# Computed Grüneisen parameter, Drude plasma energy and linear thermal expansion coefficient at 300 K for elemental crystals

For 11 elemental crystals, the Grüneisen parameter, Drude plasma energy and linear thermal expansion coefficient at 300 K were obtained from PBE calculations in Quantum ESPRESSO and are collected in the following table.

```json
[
  {"crystal": "Ca", "structure": "fcc", "Grüneisen parameter at 300 K": 1.11, "Drude plasma energy (eV)": 4.2, "linear thermal expansion at 300 K (×10⁻⁶/K)": 21.0},
  {"crystal": "Be", "structure": "hcp", "Grüneisen parameter at 300 K": 1.16, "Drude plasma energy (eV)": 5.6, "linear thermal expansion at 300 K (×10⁻⁶/K)": 10.2},
  {"crystal": "Li", "structure": "fcc", "Grüneisen parameter at 300 K": 0.87, "Drude plasma energy (eV)": 6.7, "linear thermal expansion at 300 K (×10⁻⁶/K)": 39.6},
  {"crystal": "Cr", "structure": "bcc", "Grüneisen parameter at 300 K": 1.61, "Drude plasma energy (eV)": 7.0, "linear thermal expansion at 300 K (×10⁻⁶/K)": 6.7},
  {"crystal": "Pd", "structure": "fcc", "Grüneisen parameter at 300 K": 2.27, "Drude plasma energy (eV)": 7.0, "linear thermal expansion at 300 K (×10⁻⁶/K)": 12.2},
  {"crystal": "W", "structure": "bcc", "Grüneisen parameter at 300 K": 1.73, "Drude plasma energy (eV)": 7.4, "linear thermal expansion at 300 K (×10⁻⁶/K)": 4.7},
  {"crystal": "Mg", "structure": "hcp", "Grüneisen parameter at 300 K": 1.54, "Drude plasma energy (eV)": 7.8, "linear thermal expansion at 300 K (×10⁻⁶/K)": 24.4},
  {"crystal": "Mo", "structure": "bcc", "Grüneisen parameter at 300 K": 1.70, "Drude plasma energy (eV)": 8.6, "linear thermal expansion at 300 K (×10⁻⁶/K)": 5.5},
  {"crystal": "Pb", "structure": "fcc", "Grüneisen parameter at 300 K": 2.46, "Drude plasma energy (eV)": 8.9, "linear thermal expansion at 300 K (×10⁻⁶/K)": 27.2},
  {"crystal": "Nb", "structure": "bcc", "Grüneisen parameter at 300 K": 1.70, "Drude plasma energy (eV)": 9.1, "linear thermal expansion at 300 K (×10⁻⁶/K)": 7.5},
  {"crystal": "Al", "structure": "fcc", "Grüneisen parameter at 300 K": 2.12, "Drude plasma energy (eV)": 12.5, "linear thermal expansion at 300 K (×10⁻⁶/K)": 21.4}
]
```

In most cases, the Grüneisen parameter is larger where the Drude plasma energy is higher. A deviation is observed for Mo compared with Pd. Its Drude plasma energy is higher (8.6 eV against 7.0 eV), but its Grüneisen parameter (1.70) is smaller than that of Pd (2.27). Likewise, Al has a higher Drude plasma energy than Pb (12.5 eV and 8.9 eV, respectively), yet the Grüneisen parameter of Al is smaller (2.12 compared with 2.46). The highest Drude plasma energy in the table is found for Al (12.5 eV), and the lowest for Ca (4.2 eV).